# Films that contain oxygen: calculated surface energy and band gap

Listed are 9 films that contain oxygen with their surface energy and band gap, as calculated by r2SCAN+D3(BJ)-ATM in the unnamed plane-wave code.

```
crystal          crystal structure    film  surface energy (J/m²)  band gap (eV)
NbVO5(010)                      Cm   5.5 Å                    0.7           2.14
VO2(110)                  P4_2/mnm   9.6 Å                    0.7           0.00
TaNbO5(010)                 P2_1/m   9.6 Å                    1.0           2.54
Ba2ZrO4(100)                I4/mmm   8.3 Å                    1.1           3.23
HfO2(100)                 P4_2/nmc   3.6 Å                    1.2           4.46
SrTiO3(100)                 I4/mcm  11.1 Å                    1.4           2.93
HfSiO4(110)               I4_1/amd  11.6 Å                    1.7           5.18
Ti4O5(100)                    I4/m   6.6 Å                    1.8           0.00
Na2LiRh3O6(010)               C2/m   4.7 Å                    2.3           0.00
```

No consistent tendency linking the band gap to the surface energy is observed in the table.